The mean nearest-neighbour distance and surface energy of films with (100) faces

For 18 films with (100) faces I calculated the mean nearest-neighbour distance and surface energy with rigid-ion Morse, running the calculations in LAMMPS 22 Jul 2025. The results are in the table that follows.

```
crystal	crystal structure	film	mean nearest-neighbour distance (Å)	surface energy (J/m²)
Mg2ZnO3(100)	C2/m	12.8 Å	2.097	1.1
ZrGeO4(100)	C2/m	5.6 Å	1.861	1.2
MgSiO3(100)	C2/m	10.4 Å	1.757	1.2
TiO2(100)	C2/m	11.8 Å	1.828	1.3
MgZnO2(100)	Pmn2_1	6.5 Å	1.933	1.3
Mg4Zn3O7(100)	C2/m	9.5 Å	2.044	1.4
CaTiO3(100)	Pnma	5.4 Å	1.950	1.5
Sr2ZrSnO6(100)	P4/mbm	5.8 Å	2.103	1.6
Ca2SnO4(100)	Pbam	11.5 Å	2.118	1.7
SrSnO3(100)	Pnma	8.7 Å	2.098	1.7
Mg2SnO4(100)	Pbam	7.8 Å	1.998	1.7
ZrTiO4(100)	I-4m2	5.8 Å	1.901	1.7
SiGeO4(100)	P-42_1m	8.6 Å	1.696	1.9
MgZn2O3(100)	C2/m	4.5 Å	2.039	2.0
GeSnO4(100)	P-42_1m	7.0 Å	1.830	2.0
ZrO2(100)	P4_2/mnm	9.8 Å	2.069	2.5
MgZn4O5(100)	C2/m	17.4 Å	2.021	2.7
Mg4ZnO5(100)	C2/m	17.2 Å	2.041	2.9
```

The surface energy ranges from 1.1 J/m² for Mg2ZnO3(100) to 2.9 J/m² for Mg4ZnO5(100). There is no clear tendency linking the mean nearest-neighbour distances and the surface energies of these crystals. I find almost the same mean nearest-neighbour distance for Mg4Zn3O7(100) and Mg4ZnO5(100), 2.044 Å against 2.041 Å, while the surface energy differs clearly: 1.4 J/m² against 2.9 J/m².